Calculated ionisation energy, minimum direct gap and electron affinity for films that contain silicon

Each row of the table is one of 9 films that contain silicon. The columns hold ionisation energy, minimum direct gap and electron affinity. These were obtained from calculations with PBE0@PBE in GPAW. The structures used here come from a prior relaxation with PBE.

| crystal | crystal structure | film | ionisation energy (eV) | minimum direct gap (eV) | electron affinity (eV) |
|---|---|---|---|---|---|
| SiGe(10-10) | wurtzite | 3.4 Å, H-capped | 5.650 | 2.97 | 2.7 |
| SiGe5(100) | Imm2 | 4.0 Å, H-capped | 5.751 | 3.49 | 2.4 |
| MgSiN2(100) | Pna2_1 | 13.3 Å | 6.111 | 4.31 | 1.9 |
| ZnSiN2(11-20) | R3m | 9.3 Å | 6.799 | 3.19 | 3.6 |
| MgSiO3(0001) | R-3 | 9.2 Å | 6.862 | 6.36 | 0.6 |
| Si2GeN4(010) | P2_1/m | 6.0 Å | 7.408 | 3.56 | 3.8 |
| NbSi2BiO8(100) | I-4m2 | 10.3 Å | 7.798 | 4.09 | 3.7 |
| HfSiO4(110) | I4_1/amd | 9.4 Å | 9.555 | 6.94 | 2.6 |
| SiO2(100) | I4_1/amd | 3.5 Å | 9.878 | 7.81 | 2.3 |

The largest minimum direct gap in the table is that of SiO2(100), 7.81 eV. The smallest is that of SiGe(10-10), 2.97 eV. Crystals with a larger minimum direct gap mostly have a higher ionisation energy as well. Compare MgSiN2(100) with Si2GeN4(010). The minimum direct gap is 4.31 eV for MgSiN2(100) and 3.56 eV for Si2GeN4(010), so it is larger for MgSiN2(100). The ionisation energy is 6.111 eV for MgSiN2(100) and 7.408 eV for Si2GeN4(010), which is lower for MgSiN2(100). Consider the 4 crystals that contain oxygen. Their minimum direct gap averages 6.30 eV. The remaining crystals average 3.50 eV.